### Calculated degrees of spin polarisation near the Fermi level of crystals that contain manganese

Calculations with PBEsol in VASP give the degrees of spin polarisation near the Fermi level for the 16 crystals that contain manganese in the table below. We include the mean atomic mass for reference. It comes from the chemical formula, not from the calculations.

<table>
<tr><th>crystal</th><th>structure</th><th>mean atomic mass (u)</th><th>degree of spin polarisation (%)</th></tr>
<tr><td>MnPb</td><td>P2_13</td><td>131</td><td>47.43</td></tr>
<tr><td>MnCoP</td><td>P-62m</td><td>48</td><td>20.87</td></tr>
<tr><td>BaMnTeS</td><td>Pmm2</td><td>88</td><td>32.96</td></tr>
<tr><td>Mn3Zn4Ni</td><td>Cmmm</td><td>61</td><td>44.80</td></tr>
<tr><td>MnFe6PdPt2</td><td>P4mm</td><td>89</td><td>13.76</td></tr>
<tr><td>MnFe4Ni5</td><td>P2/m</td><td>57</td><td>8.80</td></tr>
<tr><td>Mn2Ni3Pd3</td><td>P4mm</td><td>76</td><td>11.40</td></tr>
<tr><td>MnAu2SnS4</td><td>I-42m</td><td>87</td><td>21.43</td></tr>
<tr><td>MnFeNi5Ir</td><td>Pmm2</td><td>75</td><td>5.77</td></tr>
<tr><td>Mn2TeSe</td><td>R3m</td><td>79</td><td>45.04</td></tr>
<tr><td>MnAl</td><td>CsCl type</td><td>41</td><td>82.86</td></tr>
<tr><td>La2MnCrS6</td><td>Fm-3m</td><td>58</td><td>51.56</td></tr>
<tr><td>Mn3FeNiPd3</td><td>Imm2</td><td>75</td><td>61.34</td></tr>
<tr><td>MnPtSb</td><td>half-Heusler</td><td>124</td><td>84.53</td></tr>
<tr><td>Mn3Co2PtSb3</td><td>P3m1</td><td>94</td><td>81.95</td></tr>
<tr><td>Mn2PBr</td><td>P3m1</td><td>55</td><td>63.83</td></tr>
</table>

The degree of spin polarisation near the Fermi level ranges from 5.77 % for MnFeNi5Ir up to 84.53 % for MnPtSb. If we sort the crystals by mean atomic mass, their degree of spin polarisation near the Fermi level follows no clear pattern. The 4 crystals that contain iron have a mean degree of spin polarisation near the Fermi level of 22.42 %, the others one of 49.05 %.

Some of these crystals exist only on paper, and calculations like these do not show which of them can be made.